## Calculated Poisson's ratio, longitudinal speed of sound, bulk modulus and Young's modulus of crystals that contain indium

Below are 17 crystals that contain indium with their Poisson's ratio, longitudinal speed of sound, bulk modulus and Young's modulus. Each value was computed in UPET 0.3.1 at the PET-OMAD-S level.

```
crystal        structure  Poisson's ratio  longitudinal speed of sound (km/s)  bulk modulus (GPa)  Young's modulus (GPa)
Y2Sc4InN7             Cm            0.226                               7.914               182.6                    300
Sc3AlGaIn3N8          Cm            0.267                               7.317               198.4                    277
GaInN2              P3m1            0.305                               6.032               150.3                    174
AlGa2InS6             R3            0.338                               5.587                88.4                     86
Ga4In2SbAs3P2         P1            0.277                               4.450                60.6                     81
In2TeC              R-3m            0.337                               3.937                80.2                     79
Al2In3As4N           R3m            0.308                               4.565                66.5                     77
Al3In2SbAs4           Cm            0.287                               4.534                57.7                     74
InP              WC type            0.353                               4.192                70.3                     62
InP             P4_2/mnm            0.342                               4.404                59.6                     56
InS                 Pnnm            0.238                               3.337                31.9                     50
InSbS2              R-3m            0.347                               3.735                50.6                     47
InBiS2            P2_1/m            0.339                               3.211                42.8                     41
Zn4InAs3          P4/mmm            0.364                               3.264                47.8                     39
Li2In4Bi2Se3S         C2            0.347                               2.944                33.2                     30
In2IBr                Cm            0.302                               2.377                19.5                     23
InTlAg2I4           I422            0.343                               2.172                22.0                     21
```

In most cases, where the longitudinal speed of sound is higher, the Young's modulus is higher. Compare Al2In3As4N and Ga4In2SbAs3P2. Al2In3As4N has the higher longitudinal speed of sound, 4.565 km/s against 4.450 km/s. Its Young's modulus, 77 GPa, is still lower than the 81 GPa of Ga4In2SbAs3P2. Likewise, Al3In2SbAs4 does not follow the tendency when set against In2TeC. Its longitudinal speed of sound is 4.534 km/s, while In2TeC has 3.937 km/s. So Al3In2SbAs4 has the higher longitudinal speed of sound. Its Young's modulus of 74 GPa is still lower than the 79 GPa of In2TeC.